**Crystals of space group I4/mmm and their Debye temperature, bulk modulus and elastic constant C11**

The calculations used PET-OMAD-S in UPET and cover 6 crystals of space group I4/mmm. For each, the table gives the Debye temperature, bulk modulus and elastic constant C11.

```
crystal	elastic Debye temperature (K)	bulk modulus (GPa)	C11 (GPa)
BaCaPd4Bi4	154	59.1	74.77
Hf2Cd	218	83.2	162.20
BaFe2P2	383	78.2	183.42
Mg2HgO3	386	139.6	251.20
Ti2MoN3	659	273.6	439.89
Hf3CN2	509	251.6	466.66
```

There is a tendency for the bulk modulus to be higher where the Debye temperature is higher. The tendency does not hold for BaFe2P2 and Hf2Cd. Although BaFe2P2 has a higher Debye temperature, 383 K compared with 218 K, its bulk modulus of 78.2 GPa is lower than the 83.2 GPa of Hf2Cd.